The table below lists the density, effective electron mass and volume per atom of 13 crystals of space group P-4m2, calculated with PBE in VASP 6.6.1. It is worth remembering that PBE usually gives slightly larger volumes than measured, and therefore slightly low densities. Whether all of these crystals can be made is not something calculations of this kind can answer. Some of them exist only on paper.

```
crystal        density (g/cm³)  electron mass (mₑ)  volume per atom (Å³)
ZnCdTe2                    5.5               0.063                32.825
Cs2Ge2Br3Cl3               3.8               0.170                33.180
HfGe2SnO8                  7.2               0.188                11.000
KLiSnN2                    3.6               0.195                17.646
Na2MnZnSb2                 4.6               0.216                24.500
B4Sb3As                    5.8               0.337                17.269
Be2TeS                     4.0               0.352                18.405
AlInB2N4                   5.0               0.373                 9.164
Cs2Sr2Br3Cl3               3.2               0.396                40.706
RbK3Se2Br12                3.5               0.402                34.343
Cs2Li2BrCl3                3.1               0.412                30.895
Cs2Ba2Br3Cl3               3.1               0.438                46.756
Li4Hf2SiGeO10              5.2               0.720                11.370
```

If we split the table into crystals that contain bromine and those that do not, the 5 in the first group have a mean density of 3.3 g/cm³ and the rest a mean of 5.1 g/cm³. On the whole, the higher the density, the smaller the volume per atom. The trend has exceptions. ZnCdTe2 has a higher density than KLiSnN2 (5.5 g/cm³ against 3.6 g/cm³), yet its volume per atom, 32.825 Å³, is larger than that of KLiSnN2, 17.646 Å³. One might expect ZnCdTe2 to be less dense than KLiSnN2, since its volume per atom is larger. Its atoms, however, are heavier on average (108.2 u against 38.6 u), and this outweighs the extra volume. B4Sb3As and AlInB2N4 also go against the tendency: B4Sb3As has the higher density (5.8 g/cm³ against 5.0 g/cm³), yet its volume per atom is larger than that of AlInB2N4 (17.269 Å³ against 9.164 Å³). The larger volume per atom of B4Sb3As is more than made up for by the mass of its atoms. With a mean atomic mass of 60.4 u, against 27.4 u for AlInB2N4, B4Sb3As ends up the denser of the two.